Computed minimum optical phonon frequency and band gap of crystals of space group P6_3/mmc

The table below lists the minimum optical phonon frequency and band gap of 12 crystals of space group P6_3/mmc, calculated with PBE in SIESTA.

```
crystal,min. optical phonon at Γ (cm⁻¹),band gap (eV)
MoN,105.01,0.0
SrPtAs,52.20,0.0
La,32.31,0.0
WN,76.17,0.0
Na3Bi,-32.99,0.0
SrAuBi,-36.52,0.0
Si,101.87,0.5
KNbSe2,39.62,0.7
RbNiCl3,48.40,1.1
CsLiS,43.80,2.4
CuScO2,43.17,2.5
NaLiS,77.48,3.0
```

The data showed no consistent trend between the band gap and the minimum optical phonon frequency.

Where the table listed a negative phonon frequency, this stood for an imaginary frequency. The structure in question was therefore not stable as given.